We start with a table of 8 crystals of space group P6_3mc. Its columns show the Young's modulus and lattice parameter a, each calculated with UPET at the PET-OMAD-S+D3(BJ) level.

```
crystal   Young's modulus (GPa)  a (Å)
Zn3TeSe2                     67  4.034
NaCdP                        47  4.273
Mg3TeSe2                     32  4.281
TiSiC2                      200  3.180
Al2SeS                       55  3.599
MgZnSe2                      49  4.033
HfSiC2                      160  3.312
SiSnC2                      252  3.295
```

- There is a tendency here: the larger the lattice parameter a, the lower the Young's modulus. It does not hold for every pair.
- Compared with Al2SeS, Zn3TeSe2 has the larger lattice parameter a (4.034 Å against 3.599 Å), yet its Young's modulus of 67 GPa is higher than the 55 GPa of Al2SeS.
- The 3 crystals that contain carbon have a mean Young's modulus of 204 GPa, while the rest have a mean of 50 GPa.
- The lattice parameter a of HfSiC2 is 3.312 Å, very close to the 3.295 Å of SiSnC2. Their Young's modulus, on the other hand, is quite different, at 160 GPa and 252 GPa.
- The highest Young's modulus in this table is that of SiSnC2, 252 GPa, while the lowest is that of Mg3TeSe2, 32 GPa.